**Formation energy, elastic constant C33, elastic constant C11 and elastic constant C12 computed for crystals that contain silicon**

The table lists the formation energy, elastic constant C33, elastic constant C11 and elastic constant C12 of 13 crystals that contain silicon, calculated with PET-MAD-S 1.6 in UPET.

```
crystal      structure  formation energy (eV/atom)  C33 (GPa)  C11 (GPa)  C12 (GPa)
Si5Sn3             R3m                        0.15     126.30      115.5       42.1
Si6GeSn3           R3m                        0.14     135.11      118.6       42.8
Si3Ge2Sn3C4       P3m1                        0.47     174.52      186.8       76.1
SiSnC2           I-42d                        0.25     280.32      298.0      114.0
Si4Ge2SnC3        P3m1                        0.35     283.85      196.2       61.6
Sc2AgSiN4        P-6m2                       -0.90     297.58      152.9      190.6
Cd2SiGeN4         P3m1                       -0.01     346.28      190.2       83.8
HfSi2C3           P3m1                       -0.18     396.00      357.2       93.2
WMoSiB            P3m1                       -0.14     412.50      357.9      134.2
HfSi5C6           P3m1                       -0.24     476.67      421.1      107.2
Si7SnC8            R3m                       -0.13     486.16      432.4       88.7
WSi3C4            P3m1                       -0.04     495.30      429.1      131.2
SiC             P6_3mc                       -0.34     503.53      457.6      107.7
```

The formation energy is highest for Si3Ge2Sn3C4, at 0.47 eV/atom, and lowest for Sc2AgSiN4, at -0.90 eV/atom. The elastic constant C33 and the formation energy tend to move in opposite directions: a higher elastic constant C33 usually comes with a lower formation energy. The tendency does not hold for WSi3C4 and Sc2AgSiN4. Although WSi3C4 has a higher elastic constant C33 (495.30 GPa against 297.58 GPa), its formation energy of -0.04 eV/atom is higher than the -0.90 eV/atom of Sc2AgSiN4. Si4Ge2SnC3 and Si6GeSn3 also go against the tendency. With 283.85 GPa, Si4Ge2SnC3 has a higher elastic constant C33 than Si6GeSn3 with 135.11 GPa. Its formation energy is nevertheless higher: 0.35 eV/atom against 0.14 eV/atom. For the 6 entries that contain tin, the mean formation energy comes to 0.20 eV/atom. The other entries average -0.26 eV/atom.